## Crystals of two elements: calculated band gap and effective electron mass

The following table summarises calculated band gap and effective electron mass for 6 crystals of two elements, obtained with EV93 in VASP. The geometries were taken from an earlier relaxation with HSE06. Of the quantities in the table, the mean atomic mass is the one that follows from the formula rather than from a calculation.

\begin{tabular}{lrrr}
\hline
crystal & band gap (eV) & mean atomic mass (u) & electron mass (mₑ) \\
\hline
SiO2 (P6\_3/mmc) & 5.427 & 20.03 & 0.61 \\
SiC (P3m1) & 1.927 & 20.05 & 0.36 \\
Al2O3 (R-3c) & 6.679 & 20.39 & 0.39 \\
SnO2 (P6\_3/mmc) & 2.108 & 50.24 & 0.28 \\
In2O3 (R-3c) & 1.672 & 55.53 & 0.19 \\
CdSe (wurtzite) & 1.281 & 95.69 & 0.12 \\
\hline
\end{tabular}

The band gap ranges from 1.281 eV for CdSe to 6.679 eV for Al2O3. Sorting the crystals by effective electron mass reveals a general tendency for the band gap to be larger where the effective electron mass is larger. Comparing SiO2 with Al2O3 shows a departure from the tendency: SiO2 has the larger effective electron mass (0.61 mₑ versus 0.39 mₑ) but the smaller band gap (5.427 eV versus 6.679 eV).